# Mean nearest-neighbour distance and band gap across films with (11-20) faces

This memo reports mean nearest-neighbour distance and band gap for 12 films with (11-20) faces. All values come from PBE calculations in GPAW 26.7.0.

```
crystal          crystal structure                   film  mean nearest-neighbour distance (Å)  band gap (eV)
Pb2SeS(11-20)                 R-3m                  6.5 Å                               2.9336            0.0
AgAu(11-20)                   R-3m                  7.3 Å                               2.8678            0.0
Al(11-20)                      hcp                  4.3 Å                               2.7393            0.0
CaGe2(11-20)             CdI2 type                 14.2 Å                               2.7210            0.0
Ti2GaAs3(11-20)              P-6m2                  7.2 Å                               2.4887            0.0
CoCu(11-20)                WC type                  6.2 Å                               2.4010            0.0
YGaB(11-20)                      –  8 Å, B at the surface                               2.1509            0.0
ZnCdO2(11-20)                 P3m1                  5.2 Å                               1.9776            1.1
HfSiC2(11-20)                 P3m1                  5.0 Å                               1.9539            0.0
B2SbP(11-20)                  P3m1                  3.5 Å                               1.9369            0.8
AlInO3(11-20)                  R3c                  7.8 Å                               1.9171            1.7
BN(11-20)                 wurtzite                  5.1 Å                               1.4664            3.9
```

At 2.9336 Å, the mean nearest-neighbour distance of Pb2SeS(11-20) is the largest in the set. BN(11-20) has the smallest, 1.4664 Å. A larger band gap usually goes with a smaller mean nearest-neighbour distance in this set. ZnCdO2(11-20) and HfSiC2(11-20) go the other way. ZnCdO2(11-20) has the larger band gap, 1.1 eV against 0.0 eV, and still its mean nearest-neighbour distance is larger, 1.9776 Å against 1.9539 Å.